The following table reports calculated density and mean nearest-neighbour distance for 15 crystals of two elements. The calculations were made with PBE, and CP2K was used throughout. The values of mean atomic mass are taken from the formula of each crystal and were not calculated.

\begin{tabular}{lrrrr}
\hline
crystal & structure & mean atomic mass (u) & density (g/cm³) & mean nearest-neighbour distance (Å) \\
\hline
Al2Cu & I4/mmm & 39 & 4.4 & 2.64 \\
TiAl & P3m1 & 37 & 3.7 & 2.82 \\
LiPt7 & Fm-3m & 172 & 18.8 & 2.78 \\
GeSe & zinc blende & 76 & 3.9 & 2.75 \\
V2O5 & I4/mmm & 26 & 2.8 & 1.79 \\
ZrHf & Cmmm & 135 & 9.9 & 3.10 \\
Ga2Pt & antifluorite & 112 & 10.2 & 2.61 \\
TiO & C2/m & 32 & 4.9 & 2.04 \\
Co2Ge & P6\_3/mmc & 63 & 9.0 & 2.38 \\
WC & wurtzite & 98 & 12.9 & 1.98 \\
PtBi2 & Pa-3 & 204 & 12.6 & 2.84 \\
VB & Cmcm & 31 & 5.7 & 2.01 \\
Ta2O5 & Cmmm & 63 & 7.6 & 1.93 \\
PdW & P4/mmm & 145 & 15.7 & 2.73 \\
HfO2 & Pbcn & 70 & 9.5 & 2.04 \\
\hline
\end{tabular}

The mean atomic mass generally increases with the density. Where the density is higher, the mean atomic mass is for the most part higher too. An exception is found in VB and GeSe. The density of VB is higher (5.7 g/cm³ against 3.9 g/cm³), but its mean atomic mass, at 31 u, is lower than that of GeSe, at 76 u. That GeSe is less dense than VB is explained by the volume per atom. The value for GeSe is 32.081 Å³ and that for VB is 9.049 Å³, which more than compensates for the heavier atoms of GeSe. At the upper end of the range in density stands LiPt7, with 18.8 g/cm³. At the lower end stands V2O5, with 2.8 g/cm³.